**Volume per atom and minimum direct gap for a set of crystals of three elements**

r2SCAN calculations in GPAW gave the volume per atom and minimum direct gap listed here for 15 crystals of three elements. Unlike the other columns, the mean atomic mass is fixed by the formula.

```
crystal                volume per atom (Å³)  minimum direct gap (eV)  mean atomic mass (u)
Pb2TeS (P4/mmm)                      30.950                     0.26                   144
Rb2PdBr6 (Fm-3m)                     31.986                     0.72                    84
SrZrO2 (R3m)                         19.114                     0.84                    53
Li7Au2N3 (R-3m)                      11.744                     0.99                    40
BaPCl (Cc)                           31.388                     1.06                    68
Li2NiH4 (I4/mmm)                      8.391                     1.15                    11
ZnCd4O5 (I4/m)                       12.393                     1.34                    60
Ag2PtCl6 (Fm-3m)                     22.803                     1.65                    69
TaFeSb (half-Heusler)                17.290                     1.70                   120
IrHS2 (R3m)                          16.550                     1.78                    64
BiFeO3 (R3c)                         12.520                     1.97                    63
LiBeP (P4/nmm)                       13.165                     1.98                    16
K3NaH4 (Pmmm)                        20.148                     3.47                    18
NaTaO3 (Fd-3m)                       14.090                     3.61                    50
Cs3I2Br (I4/mmm)                     56.001                     4.44                   122
```

In most pairs of crystals, the one with the larger volume per atom also has the higher mean atomic mass. K3NaH4 goes against this: its volume per atom is larger than that of BiFeO3 (20.148 Å³ against 12.520 Å³), yet its mean atomic mass is lower (18 u against 63 u). Similar in volume per atom, at 30.950 Å³ and 31.388 Å³, Pb2TeS and BaPCl differ clearly in mean atomic mass, at 144 u and 68 u. At the extremes of volume per atom stand Cs3I2Br with 56.001 Å³ and Li2NiH4 with 8.391 Å³.